Calculations with PBE in GPAW were carried out for 10 silicon-doped crystals that contain germanium, and the resulting distance to the site's neighbours and change in volume per atom are collected below.

| crystal | crystal structure | defect | mean distance to neighbours (Å) | change in volume (%) |
|---|---|---|---|---|
| NaGe3P3 | Pmc2_1 | Si-doped, cell of 28 atoms | 2.44 | -1.19 |
| YAl2Ge2 | P-3m1 | Si-doped, cell of 30 atoms | 2.52 | -0.43 |
| GeSn | P3m1 | Si-doped, cell of 24 atoms | 2.54 | -0.69 |
| MgGeN2 | P3m1 | Si-doped, cell of 36 atoms | 1.67 | -1.16 |
| AlCuGe2P4 | I-4 | Si-doped, cell of 32 atoms | 2.29 | -0.27 |
| InCuGeS4 | I-4 | Si-doped, cell of 35 atoms | 2.18 | -2.36 |
| CaGaGeH | P3m1 | Si-doped, cell of 36 atoms | 1.62 | -0.32 |
| VGe3 | Pm-3n | Si-doped, cell of 32 atoms | 2.92 | -0.70 |
| Ge3N4 | I-43d | Si-doped, cell of 28 atoms | 2.17 | 7.04 |
| Ge | diamond | Si-doped, cell of 54 atoms | 2.45 | -0.33 |

At the ends of the range of the change in volume per atom stand Si-doped Ge3N4 (7.04 %) and Si-doped InCuGeS4 (-2.36 %). No clear relation between the change in volume per atom and the distance to the site's neighbours is found in this table.